**Numerical results for films that contain indium: ionisation energy, electron affinity and minimum direct gap**

For 10 films that contain indium, the ionisation energy, electron affinity and minimum direct gap were calculated with PBEsol+D3, using GPAW 26.7.0, and are listed below. The geometries had been relaxed with PBE before the present calculations.

| crystal | crystal structure | film | ionisation energy (eV) | electron affinity (eV) | minimum direct gap (eV) |
|---|---|---|---|---|---|
| AlGaInAs3(11-20) | P3m1 | 4.2 Å | 5.4 | 3.72 | 1.7 |
| AlIn2AsP2(11-20) | P3m1 | 6.2 Å | 5.3 | 4.64 | 0.8 |
| CuInS2(110) | I-42d | 5.9 Å | 5.3 | 4.38 | 0.9 |
| GaInAs2(11-20) | R3m | 4.2 Å | 5.3 | 3.74 | 1.7 |
| InCuSe2(110) | I-42d | 8.3 Å | 5.1 | 4.49 | 0.6 |
| In3AsP2(100) | I-4m2 | 8.5 Å | 5.1 | 3.99 | 1.1 |
| In2AsP(11-20) | R3m | 10.7 Å | 5.0 | 4.28 | 0.8 |
| In3Sb2As(100) | Imm2 | 4.6 Å | 4.8 | 3.62 | 1.5 |
| GaInSbAs(11-20) | R3m | 6.6 Å | 4.7 | 4.52 | 0.4 |
| InCuO2(11-20) | R-3m | 10.1 Å | 4.7 | 4.50 | 0.2 |

The minimum direct gap and the electron affinity tend to move in opposite directions: where the minimum direct gap is larger, the electron affinity is mostly smaller. AlIn2AsP2(11-20) and InCuO2(11-20) depart from this tendency. The minimum direct gap of AlIn2AsP2(11-20) is larger (0.8 eV against 0.2 eV), but its electron affinity is larger (4.64 eV against 4.50 eV). A mean minimum direct gap of 0.6 eV is found for the 3 crystals that contain copper, compared with 1.1 eV for the rest.